Table 1 lists the band gap, volume per atom and density of 13 crystals that contain silver, calculated at the r2SCAN level with VASP 6.6.1.

| crystal | structure | band gap (eV) | volume per atom (Å³) | density (g/cm³) |
|---|---|---|---|---|
| BaAgAs | P6_3/mmc | 0.33 | 27.81 | 6.371 |
| GaAgTeS | I2_12_12_1 | 1.04 | 25.69 | 5.450 |
| Ag2HgSiSe3O | Cm | 0.41 | 23.48 | 6.165 |
| La3Ag3Si2Ge | P-6 | 0.00 | 23.07 | 6.951 |
| MgAg2HgAs2S6 | P1 | 1.78 | 22.23 | 4.872 |
| LaAgSO | P3m1 | 0.31 | 22.08 | 5.544 |
| Cu3AgBr4 | Pm-3m | 0.55 | 20.65 | 6.214 |
| InAgAu2 | F-43m | 0.00 | 18.43 | 13.890 |
| ScAgGe | P-62m | 0.00 | 18.40 | 6.782 |
| AgAu5 | R32 | 0.00 | 17.55 | 17.228 |
| Ag2HN | R3m | 0.00 | 13.26 | 7.224 |
| AlNiCu2Ag | Pm | 0.00 | 13.21 | 8.061 |
| CdAgHCO3 | P-6m2 | 2.25 | 12.14 | 5.496 |

- The density hardly distinguishes GaAgTeS (5.450 g/cm³) from CdAgHCO3 (5.496 g/cm³), but the band gap does, at 1.04 eV and 2.25 eV.
- Crystals with a higher density tend to have a smaller band gap.
- For Cu3AgBr4 and LaAgSO, the trend does not hold: the density is 6.214 g/cm³ for Cu3AgBr4 and 5.544 g/cm³ for LaAgSO, whereas the band gap is 0.55 eV and 0.31 eV, respectively, so the band gap of Cu3AgBr4 is larger.
- Averaged over the 3 crystals that contain sulfur, the band gap is 1.04 eV. The remaining ones average 0.35 eV.